### Calculated volume per atom, Fermi velocity, formation energy and density of crystals of three elements

In this round I calculated volume per atom, Fermi velocity, formation energy and density for 13 crystals of three elements using VASP 6.6.1 with PBE, and I list the values here.

| crystal | volume per atom (Å³) | mean Fermi velocity (×10⁵ m/s) | formation energy (eV/atom) | density (g/cm³) |
|---|---|---|---|---|
| InCuAg (R3m) | 18.18 | 10.8 | 0.131 | 8.713 |
| PdPtSi2 (P4/mmm) | 14.51 | 8.1 | -0.246 | 10.230 |
| LiInO (P4/mmm) | 13.84 | 7.6 | -1.123 | 5.508 |
| HgPtAs2 (R3m) | 25.38 | 6.1 | 0.108 | 8.923 |
| MnPtSn (half-Heusler) | 19.95 | 5.2 | -0.332 | 10.230 |
| TaNbTc2 (Heusler) | 16.14 | 5.1 | -0.419 | 12.083 |
| TiRuSi2 (P4/mmm) | 13.67 | 4.4 | -0.444 | 6.228 |
| NiAgW2 (Pmmm) | 15.05 | 3.6 | 0.471 | 14.735 |
| NiAg2Pd (Pmmm) | 15.42 | 3.1 | 0.133 | 10.252 |
| Ti2FeMo (P2/m) | 14.54 | 3.1 | -0.060 | 7.065 |
| MgCuO2 (P-6m2) | 11.20 | 2.9 | -1.595 | 4.441 |
| Eu2InHg (Heusler) | 30.15 | 2.2 | -0.532 | 8.527 |
| Ni2RuSn (Heusler) | 13.89 | 1.5 | 0.090 | 10.079 |

As far as these results go, there is no clear link between volume per atom and Fermi velocity. The Fermi velocity ranges from 1.5 ×10⁵ m/s for Ni2RuSn to 10.8 ×10⁵ m/s for InCuAg. I compared LiInO and Ni2RuSn, whose volume per atom is almost the same at 13.84 Å³ and 13.89 Å³. Their Fermi velocity, however, is clearly different, 7.6 ×10⁵ m/s for the first and 1.5 ×10⁵ m/s for the second.